**Results for crystals of two elements: Poisson's ratio, mean nearest-neighbour distance, Young's modulus and elastic constant C11**

The Poisson's ratio, mean nearest-neighbour distance, Young's modulus and elastic constant C11 of 6 crystals of two elements were computed at the AM05 level with SIESTA. The table below gives the results.

```
crystal               Poisson's ratio  mean nearest-neighbour distance (Å)  Young's modulus (GPa)  C11 (GPa)
InN (rock salt)                  0.25                                2.340                 254.44      276.6
OsSi (P2_13)                     0.33                                2.383                 250.97      300.1
NaH (rock salt)                  0.16                                2.423                  44.45       42.0
Ti2Ni (antifluorite)             0.47                                2.492                  23.23      178.3
LiCd (Fd-3m)                     0.31                                2.863                  47.53       47.6
NaCd3 (Cu3Au type)               0.33                                3.141                  39.66       52.5
```

The Young's modulus mostly fell as the mean nearest-neighbour distance rose across the table. LiCd (mean nearest-neighbour distance 2.863 Å, Young's modulus 47.53 GPa) and NaH (mean nearest-neighbour distance 2.423 Å, Young's modulus 44.45 GPa) did not fit: the crystal with the larger mean nearest-neighbour distance had the higher Young's modulus. Across the table, the mean nearest-neighbour distance ranged from 2.340 Å for InN to 3.141 Å for NaCd3.